### Table of net spin moment per atom, formation energy and volume per atom for crystals that contain iron

This entry holds the net spin moment per atom, formation energy and volume per atom of 10 crystals that contain iron, as calculated with PBE in VASP 6.6.1. The mean atomic masses were worked out from the formulas alone.

```
crystal              net moment per atom (μB)  mean atomic mass (u)  formation energy (eV/atom)  volume per atom (Å³)
V4Mn3Fe5 (P6_3/mmc)                      0.09                 53.98                       -0.07                 11.66
Fe6Co2Ni3Pt (Pm)                         1.77                 68.67                       -0.05                 11.79
Fe3AsO7 (R3m)                            1.36                 32.22                       -1.12                 12.77
FePtSi (Fdd2)                            0.68                 93.00                       -0.18                 14.57
FeCoAuGe2 (Pmma)                         0.00                 91.40                       -0.03                 14.92
SrFe3Si2 (Imma)                          0.66                 51.89                       -0.23                 15.06
YAl9Fe3 (C2/m)                           0.25                 38.41                       -0.39                 15.08
FePd3Sn2 (Pnma)                          0.00                102.09                       -0.28                 17.15
SrFe2AuGe (P4/nmm)                       0.00                 93.78                       -0.09                 19.24
Zr9Fe2Sb4 (P4/mbm)                       0.00                 94.65                       -0.50                 21.37
```

Zr9Fe2Sb4 has the largest volume per atom here, at 21.37 Å³, and V4Mn3Fe5 the smallest, at 11.66 Å³. Crystals with a larger net spin moment per atom tend to have a smaller volume per atom, though not in every case. Compare FePtSi and V4Mn3Fe5: net spin moment per atom 0.68 μB and 0.09 μB, volume per atom 14.57 Å³ and 11.66 Å³. Here the crystal with the larger net spin moment per atom has the larger volume per atom, against the trend. Comparing YAl9Fe3 with FeCoAuGe2 gives one more exception. The volume per atom of YAl9Fe3 is larger than that of FeCoAuGe2 (15.08 Å³ and 14.92 Å³), even though YAl9Fe3 has the larger net spin moment per atom (0.25 μB and 0.00 μB). Volumes from PBE usually come out a little larger than measured, which makes the densities slightly too low.